Crystals of space group C2/m that contain tin: calculated band gaps

Here we give the band gaps for 7 crystals of space group C2/m that contain tin. These are calculated values, obtained with PBE in CP2K. The atomic positions and cell shapes had already been relaxed with r2SCAN, not with the method used for these calculations. Keep in mind that the mean atomic mass is taken from the formula and is not an output of the calculations.

```
crystal,band gap (eV),mean atomic mass (u)
Ag2Au3Sn,0.0,154.2
Cu3Au4PdSn4,0.0,130.0
GeSn4PbTe6,0.2,126.7
CdSnO3,0.8,55.8
SiSn3O8,1.2,42.7
Zn2GeSnO6,1.5,41.8
SiGeSn2O8,1.6,38.8
```

Mean band gap: 1.3 eV for the 4 crystals that contain oxygen, 0.1 eV for all others. Where the mean atomic mass is higher, the band gap is usually smaller.

Measured band gaps are usually larger than those calculated with PBE.